Calculations with Quantum ESPRESSO 7.5 at the PBEsol level yielded the density, minimum direct gap and mean nearest-neighbour distance reported below for 11 crystals that contain phosphorus.

| crystal | structure | density (g/cm³) | minimum direct gap (eV) | mean nearest-neighbour distance (Å) |
|---|---|---|---|---|
| BPO4 | P1 | 2.910 | 5.560 | 1.46 |
| B4As2PN | P-42m | 4.515 | 0.370 | 1.82 |
| Ga4As2PN | I-4 | 5.292 | 0.423 | 2.15 |
| Ga3InP4 | I-42m | 4.369 | 1.325 | 2.38 |
| Al2InP3 | P3m1 | 3.297 | 1.827 | 2.39 |
| Ga4As3P | Pm | 5.045 | 0.683 | 2.40 |
| Al2Ga2As3P | Cm | 4.214 | 0.986 | 2.41 |
| GaInAsP | I2_12_12_1 | 5.043 | 0.365 | 2.44 |
| Al4SbAs2P | I-4 | 3.603 | 1.004 | 2.44 |
| SrLi4P2 | R-3m | 2.429 | 1.736 | 2.58 |
| BaPTe3 | P2_1/c | 5.487 | 0.973 | 2.64 |

Among the crystals in the table, BaPTe3 has the highest density (5.487 g/cm³), whereas SrLi4P2 has the lowest (2.429 g/cm³). The density tends to decrease as the minimum direct gap increases, so that crystals whose minimum direct gap is larger mostly show a lower density.

For BaPTe3 and B4As2PN the tendency does not hold. With 0.973 eV, the minimum direct gap of BaPTe3 is larger than the 0.370 eV of B4As2PN, yet its density, 5.487 g/cm³, is higher than 4.515 g/cm³. A further exception concerns Ga4As2PN and GaInAsP: although Ga4As2PN has the larger minimum direct gap (0.423 eV against 0.365 eV), its density of 5.292 g/cm³ is higher than the 5.043 g/cm³ found for GaInAsP. A similar minimum direct gap, 0.986 eV for Al2Ga2As3P and 0.973 eV for BaPTe3, does not imply a similar density: the values are 4.214 g/cm³ and 5.487 g/cm³.

The present calculations say nothing about whether all of these crystals can be made, and some have so far been described only on paper.